Calculations with r2SCAN in GPAW provided the lattice parameter c, minimum direct gap and mean nearest-neighbour distance for the 6 crystals of space group P4/nmm that contain bismuth in the following table.

```
crystal,c (Å),minimum direct gap (eV),mean nearest-neighbour distance (Å)
LiBeBi,6.69,0.732,2.74
NaMnBi,7.63,0.894,3.00
KMnBi,8.31,0.934,3.11
KMgBi,8.40,1.019,3.22
RbMnBi,8.68,0.826,3.16
CsMnBi,9.16,0.914,3.21
```

Among these crystals, the largest minimum direct gap belongs to KMgBi, at 1.019 eV, and the smallest to LiBeBi, at 0.732 eV. Where the mean nearest-neighbour distance is larger, the minimum direct gap is in most cases larger too. Compared with NaMnBi, RbMnBi has the larger mean nearest-neighbour distance (3.16 Å against 3.00 Å), but its minimum direct gap, 0.826 eV, is smaller than the 0.894 eV of NaMnBi. Replacing one element by the next heavier member of its group does not move the minimum direct gap consistently one way: NaMnBi 0.894 eV, KMnBi 0.934 eV, RbMnBi 0.826 eV, CsMnBi 0.914 eV.